**Films with (010) faces: electron affinity, ionisation energy and band gap**

This table gives the electron affinity, ionisation energy and band gap of 14 films with (010) faces. The values come from r2SCAN calculations run in VASP. These calculations start from structures relaxed with PBEsol.

\begin{tabular}{lrrrrr}
\hline
crystal & crystal structure & film & electron affinity (eV) & ionisation energy (eV) & band gap (eV) \\
\hline
Si2GeSnC2(010) & Cm & 6.9 Å & 4.561 & 4.9 & 0.377 \\
CdAs(010) & – & 8 Å, As at the surface & 3.788 & 4.7 & 0.951 \\
Pb3TeSe2(010) & P2\_1/m & 8.8 Å & 3.683 & 4.9 & 1.206 \\
Ga2AsP(010) & Cm & 11.7 Å & 3.884 & 5.4 & 1.541 \\
MgCd3S4(010) & P2\_1/m & 3.8 Å & 4.056 & 5.7 & 1.604 \\
MgSnO2(010) & P2\_1/m & 5.3 Å & 2.935 & 4.7 & 1.722 \\
Cs2RbKS6(010) & Cm & 15.3 Å & 2.892 & 4.6 & 1.740 \\
ZnGeN2(010) & P2\_1/c & 6.4 Å & 4.207 & 6.0 & 1.802 \\
ZnCd3Te4(010) & Cm & 9.0 Å & 3.371 & 5.6 & 2.252 \\
TaInO4(010) & P2/c & 5.8 Å & 3.995 & 7.5 & 3.462 \\
MgSiN2(010) & Pna2\_1 & 12.9 Å & 2.178 & 5.7 & 3.531 \\
Si2N2O(010) & Cmc2\_1 & 11.0 Å & 3.184 & 6.8 & 3.661 \\
ZrHfO4(010) & P2\_1/m & 7.1 Å & 2.039 & 6.1 & 4.046 \\
Li4BrCl3(010) & C2/m & 5.5 Å & 1.347 & 6.4 & 5.099 \\
\hline
\end{tabular}

The highest ionisation energy in the table belongs to TaInO4(010), at 7.5 eV. The lowest belongs to Cs2RbKS6(010), at 4.6 eV. In most cases, the crystal with the higher ionisation energy also has the larger band gap. Some pairs break this pattern. Si2GeSnC2(010) and Cs2RbKS6(010) form an exception. The ionisation energy of Si2GeSnC2(010) is 4.9 eV, against 4.6 eV for Cs2RbKS6(010). The band gap of Si2GeSnC2(010) is 0.377 eV, which is smaller than the 1.740 eV of Cs2RbKS6(010). ZnGeN2(010) and ZrHfO4(010) agree closely in ionisation energy, with 6.0 eV and 6.1 eV. They differ clearly in band gap, with 1.802 eV and 4.046 eV. The mean ionisation energy is 6.3 eV for the 4 crystals that contain oxygen. It is 5.4 eV for the remaining crystals.